The table lists 9 crystals of space group P4/mmm that contain fluorine with their elastic constant C44, minimum direct gap and elastic constant C13. I calculated all values with PBE in VASP 6.6.1.

```
crystal	C44 (GPa)	minimum direct gap (eV)	C13 (GPa)
YHF2	8.00	4.13	6.46
CsAgF2	7.96	1.87	18.15
SrCdF4	8.74	4.06	49.10
Li2ClF	29.44	6.62	26.60
CaPbF4	22.56	4.80	47.75
CsNaF2	9.83	4.15	13.73
Na2ClF	14.83	5.13	13.62
K2ClF	8.32	4.96	8.13
CdPbF4	8.47	3.54	55.53
```

Of all entries, Li2ClF shows the largest minimum direct gap, 6.62 eV. At the other end is CsAgF2, with 1.87 eV. On the whole, the minimum direct gap follows the elastic constant C44: a higher elastic constant C44 mostly comes with a larger minimum direct gap. I note an exception in SrCdF4 and K2ClF. The elastic constant C44 is 8.74 GPa for SrCdF4 and 8.32 GPa for K2ClF, and the minimum direct gap is 4.06 eV and 4.96 eV, so the minimum direct gap of SrCdF4 is smaller. Down the group, the minimum direct gap drops step by step: Li2ClF 6.62 eV, Na2ClF 5.13 eV, K2ClF 4.96 eV.